For 6 point defects in crystals that contain phosphorus we now have distance to the site's neighbours and change in volume per atom, calculated at the PBE level in the unnamed plane-wave code. They are all in the table.

```
crystal,crystal structure,defect,mean distance to neighbours (Å),change in volume (%)
InTlP2,Cm,"Si-doped, −2% biaxial strain in the (11-20) plane, cell of 36 atoms",2.3190,-0.54
GaInAsP,Cm,"S-doped, cell of 32 atoms",2.5940,1.02
In6SbAs2P3,P31m,16.7% Pb,2.8362,3.74
MnP4,P-1,"Ge-doped, cell of 30 atoms",2.3276,1.33
AlGaAsP,I2_12_12_1,"Sn-doped, cell of 32 atoms",2.6277,1.67
Ga5InAsP5,P3m1,20% Ti,2.4696,1.03
```

Roughly speaking, distance to the site's neighbours follows change in volume per atom: a larger change in volume per atom mostly goes with a larger distance to the site's neighbours. Compare Ge-doped MnP4 with S-doped GaInAsP: change in volume per atom is 1.33 % and 1.02 %, distance to the site's neighbours is 2.3276 Å and 2.5940 Å. So Ge-doped MnP4 has the larger change in volume per atom but the smaller distance to the site's neighbours. In6SbAs2P3 with 16.7% Pb comes out with the largest distance to the site's neighbours, 2.8362 Å. The smallest distance to the site's neighbours belongs to Si-doped InTlP2, at 2.3190 Å.